### Distance to the site's neighbours and change in volume per atom of point defects in crystals that contain silicon

Using PET-OMAD-S in UPET, we calculated the distance to the site's neighbours and change in volume per atom of 13 point defects in crystals that contain silicon, and the results are listed below.

```
crystal,crystal structure,defect,mean distance to neighbours (Å),change in volume (%)
Y5Si3,P6_3/mcm,8.33% Bi,3.255,1.35
SiGe2Pb,P-4m2,12.5% Ga,2.448,-2.34
Si4C,I-4m2,2.5% Sb,2.466,1.31
Ta2Si,I4/mcm,"Hf-doped, cell of 24 atoms",3.023,0.81
Co3NiSi4,R3,6.25% Al,2.550,0.55
Si3Ge3Sn2C2,Cm,"N-doped, cell of 30 atoms",1.812,0.13
Ti3NiSi4,Pm,12.5% Ge,2.606,0.80
Cr3Si,Pm-3n,8.33% Nb,2.661,4.08
NiSi3P4,I-42m,"Au-doped, cell of 32 atoms",2.357,1.98
HfSi2,Cmcm,5% Ga,2.718,0.43
ZrTiSi2,Pmn2_1,12.5% Hf,2.745,-0.23
Si5Ge,P3m1,"As-doped, cell of 36 atoms",2.418,-0.01
SiGe3,P6_3mc,"P-doped, cell of 32 atoms",2.431,0.12
```

No clear pattern connects change in volume per atom with distance to the site's neighbours across the table.